Point defects in crystals that contain indium: calculated distance to the site's neighbours and change in volume per atom

Calculations with r2SCAN+rVV10, run in the unnamed plane-wave code, gave the distance to the site's neighbours and change in volume per atom of 15 point defects in crystals that contain indium, which are listed in the table.

| crystal | crystal structure | defect | mean distance to neighbours (Å) | change in volume (%) |
|---|---|---|---|---|
| InGaZnO4 | R3m | Ta-doped, cell of 28 atoms | 2.031 | 1.53 |
| GaInN2 | P-4m2 | Sn-doped, −0.5% biaxial strain in the (001) plane, cell of 32 atoms | 2.080 | 0.33 |
| InCuO2 | P6_3/mmc | 25% Sn, −3.6% biaxial strain in the (0001) plane | 2.194 | 1.11 |
| InAs | zinc blende | C-doped, cell of 32 atoms | 2.213 | −3.43 |
| InCuSe2 | I-42d | 25% Be | 2.255 | −0.49 |
| Sc3InN4 | P4/mmm | O-doped, cell of 32 atoms | 2.307 | −0.22 |
| InP | wurtzite | Re-doped, cell of 36 atoms | 2.308 | −1.42 |
| CuInS2 | I-42d | Ru-doped, cell of 40 atoms | 2.378 | 0.76 |
| Ga2In6As7P | Pm | Si-doped, cell of 32 atoms | 2.401 | 0.08 |
| InSe | P6_3/mmc | Rh-doped, cell of 32 atoms | 2.599 | −4.29 |
| In3Sb2As | Imm2 | Se-doped, cell of 30 atoms | 2.774 | 1.12 |
| InS | Pnnm | 12.5% Pb | 2.827 | −2.26 |
| Al2Ga3InSb6 | P31m | Pb-doped, cell of 36 atoms | 2.928 | 2.23 |
| Al3In | R-3m | Pb-doped, −1.5% biaxial strain in the (111) plane, cell of 36 atoms | 3.012 | 0.50 |
| In2S3 | R-3c | I-doped, cell of 30 atoms | 3.105 | 4.19 |

Within this set, knowing the distance to the site's neighbours of a crystal said little about its change in volume per atom. The 3 crystals that contain sulfur had a mean distance to the site's neighbours of 2.770 Å, against 2.425 Å for the remaining crystals.